Crystals of space group C222: density and volume per atom

For 17 crystals of space group C222 we compute the density and volume per atom with r2SCAN, using VASP 6.6.1, and collect the results in the table below.

| crystal | density (g/cm³) | volume per atom (Å³) |
|---|---|---|
| Ti2NbVGe8 | 7.30 | 15.553 |
| CuAuSn8 | 8.12 | 24.741 |
| V2O | 5.91 | 11.032 |
| Ge2BiSb3Se8 | 6.04 | 26.528 |
| ZrHfGe2O8 | 6.10 | 12.312 |
| In5Pb3 | 8.73 | 28.438 |
| Ge2BiSb3S8 | 4.94 | 23.444 |
| ZnBe2Br6 | 3.04 | 34.150 |
| ZrHf2O6 | 4.07 | 24.669 |
| Y2FeCo3B4 | 6.34 | 11.885 |
| Ti2NbVO8 | 4.30 | 11.841 |
| Hg6Te4SeS | 7.68 | 32.890 |
| Zr2TiSnO8 | 4.88 | 13.515 |
| ZrTiNb2Si8 | 5.11 | 14.886 |
| Ti2Si3Ge | 4.84 | 14.449 |
| Sr2Au3PdGe4 | 9.19 | 21.026 |
| Sr2AuPd3Ge4 | 8.05 | 20.256 |

The volume per atom does not follow the density in any evident way here. To obtain the density, one divides the mean atomic mass by the volume per atom. If the mass is in u and the volume in Å³, the factor 1.6605 turns the result into g/cm³.